# Table of change in volume per atom and distance to the site's neighbours for point defects in crystals that contain zirconium

The change in volume per atom and distance to the site's neighbours given here for 11 point defects in crystals that contain zirconium were calculated, with MACE-MPA-0+D3(BJ) as the method and MACE as the code.

| crystal | crystal structure | defect | change in volume (%) | mean distance to neighbours (Å) |
|---|---|---|---|---|
| BaSrZrHfO6 | P4/mmm | Sb-doped, cell of 40 atoms | −1.13 | 2.020 |
| ZrSn2S6 | P-3m1 | Ti-doped, cell of 36 atoms | −1.12 | 2.461 |
| BaSrZr2O6 | I-42m | Ta-doped, cell of 40 atoms | −0.98 | 2.022 |
| ZrSiC2 | P6_3mc | 12.5% Sc | −0.79 | 2.135 |
| Zr2Hf3SeS9 | Cm | P-doped, cell of 30 atoms | −0.75 | 2.537 |
| ZrTiSn2S8 | P3m1 | In-doped, cell of 36 atoms | −0.51 | 2.611 |
| ZrHfSnSe6 | P3m1 | Sc-doped, cell of 36 atoms | 0.09 | 2.690 |
| ZrO2 | I4_1/amd | N-doped, cell of 30 atoms | 0.57 | 2.080 |
| K2ZrO3 | Pnma | Ba-doped, cell of 24 atoms | 0.87 | 2.769 |
| ZrHfSi2O8 | I-4m2 | In-doped, cell of 48 atoms | 2.96 | 1.985 |
| SrZrO3 | Pnma | 8.33% P | 6.02 | 2.460 |

The change in volume per atom ranges from −1.13 % for Sb-doped BaSrZrHfO6 to 6.02 % for SrZrO3 with 8.33% P. The change in volume per atom does not follow the distance to the site's neighbours in any clear way in this set. For the 6 entries that contain oxygen, the change in volume per atom averages 1.39 %. The remaining entries average −0.62 %.